# Computed minimum direct gap and surface energy of films that contain lithium

The table lists 9 films that contain lithium with their minimum direct gap and surface energy. All values were calculated with PBEsol in FLEUR MaX-R8.1.

```
crystal         crystal structure    film  minimum direct gap (eV)  surface energy (J/m²)
LiH(110)                rock salt  12.6 Å                     2.70                  0.811
Li3Sb(110)                  Fm-3m  11.5 Å                     0.87                  0.634
Li3N(10-10)                P6/mmm  12.5 Å                     1.17                  0.572
Li4PCl(11-20)                R-3m  10.5 Å                     1.21                  0.423
LiSbTe2(10-10)              P-3m1  11.1 Å                     1.01                  0.370
Li3Bi(0001)              P6_3/mmc  12.7 Å                     0.91                  0.368
Li2Se(111)           antifluorite   6.9 Å                     3.28                  0.336
LiCuO2(100)                  C2/m  12.5 Å                     0.65                  0.246
LiCl(001)               rock salt  15.4 Å                     6.04                  0.177
```

At the top of the range lies LiCl(001), with a minimum direct gap of 6.04 eV. At the bottom lies LiCuO2(100), with 0.65 eV. Here the surface energy does not follow the minimum direct gap in any clear way.